The values in the table are computed ones: the maximum shift of a host atom and outward shift of the neighbours of 11 antimony vacancies, from SevenNet-l3i5+D3(BJ) runs in SevenNet 0.13.0.

```
crystal       crystal structure                                                                   defect  max. shift of a host atom (Å)  mean outward shift of neighbours (Å)
Al3SbAsP                     Cm                                             Sb vacancy, cell of 35 atoms                          0.651                                 −0.35
Sb4Se3S3                 P2_1/m                      Sb vacancy (next to 3 S and 3 Se), cell of 39 atoms                          0.215                                  0.03
AlGaSbP                      Cm  Sb vacancy, −1.5% biaxial strain in the (10-10) plane, cell of 35 atoms                          0.662                                 −0.43
Sb4Te3Se3                  C2/m                     Sb vacancy (next to 2 Se and 4 Te), cell of 29 atoms                          0.246                                 −0.06
Bi3Sb3Te4Se2               P3m1                               Sb vacancy (site 1 of 3), cell of 35 atoms                          0.216                                  0.10
BiSbTe2                    P3m1                               Sb vacancy (site 3 of 3), cell of 35 atoms                          0.148                                  0.13
Sb2Te2Se                    P-1                     Sb vacancy (next to 2 Se and 4 Te), cell of 29 atoms                          0.306                                 −0.04
BiSbTe2Se                    Cm                     Sb vacancy (next to 4 Se and 2 Te), cell of 29 atoms                          0.368                                  0.11
GaInSbP                    P3m1                               Sb vacancy (site 1 of 3), cell of 35 atoms                          0.670                                 −0.53
BiSb3Te4Se2                 R3m                               Sb vacancy (site 1 of 3), cell of 29 atoms                          0.161                                 −0.11
Al2SbAs                    P3m1                                             Sb vacancy, cell of 35 atoms                          0.697                                 −0.47
```

Among these crystals, the Sb vacancy in GaInSbP has the smallest outward shift of the neighbours, −0.53 Å, while the Sb vacancy in BiSbTe2 has the largest outward shift of the neighbours, 0.13 Å. There is a tendency in the table: a larger maximum shift of a host atom mostly comes with a smaller outward shift of the neighbours. Compare the Sb vacancy in BiSbTe2Se with the Sb vacancy in BiSb3Te4Se2. Although the Sb vacancy in BiSbTe2Se has a larger maximum shift of a host atom (0.368 Å versus 0.161 Å), its outward shift of the neighbours is larger (0.11 Å versus −0.11 Å).